**Table of ionisation energy, surface energy and band gap for films that contain nitrogen**

This memo reports ionisation energy, surface energy and band gap for 12 films that contain nitrogen. All values come from r2SCAN calculations in VASP 6.6.1.

```
crystal,crystal structure,film,ionisation energy (eV),surface energy (J/m²),band gap (eV)
AcN(10-10),wurtzite,7.3 Å,1.992,0.767,0.41
Sc3InN4(100),I4/mmm,11.3 Å,4.105,1.214,1.60
ScGaN2(11-20),P3m1,8.4 Å,4.470,1.480,2.17
Hf2N2O(100),C2/m,4.4 Å,5.017,2.089,1.90
AlBN2(11-20),R3m,8.5 Å,5.208,1.369,3.01
AlGa3PN3(010),Cm,8.3 Å,5.251,0.913,1.62
InN(110),zinc blende,12.5 Å,5.301,1.527,0.47
Al2PN(11-20),R3m,6.9 Å,5.453,0.569,1.81
AlB3P2N2(010),Cm,4.6 Å,5.505,0.945,0.70
AlGaInN3(100),P2_1,9.8 Å,5.540,2.031,1.71
GaB2N3(100),Imm2,5.4 Å,6.034,1.658,2.74
BN(110),zinc blende,3.8 Å,6.450,3.220,1.07
```

The surface energy gives no useful indication of the band gap here. The band gap ranges from 0.41 eV for AcN(10-10) up to 3.01 eV for AlBN2(11-20).